# Crystals that contain arsenic: minimum direct gaps

Calculations with LDA in FLEUR gave the minimum direct gaps listed here for 7 crystals that contain arsenic. The crystal structures were relaxed beforehand with PBEsol. The mean atomic mass is not a calculated result but follows from the formula.

| crystal | structure | minimum direct gap (eV) | mean atomic mass (u) |
|---|---|---|---|
| SrAs2O6 | P-31m | 3.71 | 37 |
| FeAs2 | Pnnm | 0.45 | 69 |
| Mg4As2Se | P-6m2 | 0.57 | 47 |
| Mg4As2S | P-6m2 | 0.57 | 40 |
| CsNa2As | Heusler | 0.46 | 63 |
| Al3InSb2As2 | Amm2 | 0.23 | 74 |
| GaAs | zinc blende | 0.25 | 72 |

A higher mean atomic mass is, as a rule, accompanied by a smaller minimum direct gap. The largest minimum direct gap in the table belongs to SrAs2O6, at 3.71 eV, and the smallest to Al3InSb2As2, at 0.23 eV.